**Table of Debye temperature, density and Young's modulus for crystals that contain cobalt**

The data cover 13 crystals that contain cobalt. For each one the table gives the Debye temperature, density and Young's modulus. We calculated them with PET-OMat-S, using UPET 0.3.1.

| crystal | elastic Debye temperature (K) | density (g/cm³) | Young's modulus (GPa) |
|---|---|---|---|
| CoPt3Si2Ge2 (Pm) | 310.46 | 11.594 | 165 |
| Co2Pt2SiGe3 (Pm) | 346.19 | 10.658 | 181 |
| CoNi2RhRu (Cm) | 454.70 | 10.467 | 265 |
| Co4Ni2Ru (Cm) | 469.71 | 9.512 | 245 |
| FeCo2Pd (Pmmm) | 339.18 | 9.429 | 139 |
| FeCo2Pd (P-6m2) | 331.85 | 9.425 | 134 |
| MnFe3Co2Ni2 (Fmmm) | 398.43 | 8.169 | 160 |
| Fe3CoB2 (Fmm2) | 641.50 | 7.672 | 316 |
| AlCoNi2 (R3m) | 475.02 | 7.316 | 198 |
| La2Co2I (P-6m2) | 215.51 | 6.763 | 64 |
| Al6Co2Cu3Rh (Cmmm) | 439.06 | 6.238 | 156 |
| AlCoCu (half-Heusler) | 112.73 | 5.880 | 11 |
| MnCo6O8 (Fm-3m) | 500.47 | 5.702 | 161 |

Fe3CoB2 has the highest Young's modulus in the table, 316 GPa. AlCoCu has the lowest Young's modulus, 11 GPa. Crystals with a higher Debye temperature mostly have a higher Young's modulus as well. There are exceptions. One exception is Al6Co2Cu3Rh. It has a higher Debye temperature than CoPt3Si2Ge2 (439.06 K against 310.46 K), but its Young's modulus is lower (156 GPa against 165 GPa). MnCo6O8 and CoNi2RhRu also break the trend. Debye temperature: 500.47 K for MnCo6O8, 454.70 K for CoNi2RhRu. Young's modulus: 161 GPa for MnCo6O8, 265 GPa for CoNi2RhRu. So MnCo6O8 has the higher Debye temperature but the lower Young's modulus. For the 4 crystals that contain nickel, the Young's modulus averages 217 GPa. For the remaining crystals it averages 147 GPa. These calculations do not show whether all of these crystals can be made. Some exist only on paper.